# Formation energy and net spin moment per atom across crystals that contain cobalt

The table lists 15 crystals that contain cobalt with their formation energy and net spin moment per atom. I calculated all values with PBE in VASP.

| crystal | structure | formation energy (eV/atom) | net moment per atom (μB) |
|---|---|---|---|
| Co3NiB2 | Fmm2 | −0.230 | 0.45 |
| Mn3In2Co6Sb | P-3m1 | −0.019 | 1.20 |
| Hf6Ga16Co7 | Fm-3m | −0.393 | 0.00 |
| Ti6Ga16Co7 | Fm-3m | −0.367 | 0.00 |
| MnCo2NiC2 | C222 | 0.273 | 0.28 |
| CrCo2SiB | Cmcm | −0.152 | 0.00 |
| Co6Mo6C | Fd-3m | −0.061 | 0.12 |
| Nb9Fe2Co2Si | I4/mcm | −0.198 | 0.00 |
| Mn3Co3SbAsP | P-6 | −0.273 | 1.06 |
| Fe3CoNiPd | Amm2 | 0.000 | 1.77 |
| Fe2CoPd | P4/mmm | −0.026 | 1.93 |
| TaCo2As12 | C2/c | −0.167 | 0.00 |
| Co4Pd | Cmcm | 0.024 | 1.43 |
| Ba2Al4CoPd4 | Cmce | −0.618 | 0.00 |
| La8Co2Rh3C12 | C2/m | −0.290 | 0.00 |

I see a tendency for a larger net spin moment per atom to go with a higher formation energy. It is not without exceptions. Mn3Co3SbAsP and CrCo2SiB do not fit the tendency. With 1.06 μB against 0.00 μB, Mn3Co3SbAsP has the larger net spin moment per atom, while its formation energy of −0.273 eV/atom is lower than the −0.152 eV/atom of CrCo2SiB. For formation energy, the range runs from −0.618 eV/atom for Ba2Al4CoPd4 up to 0.273 eV/atom for MnCo2NiC2.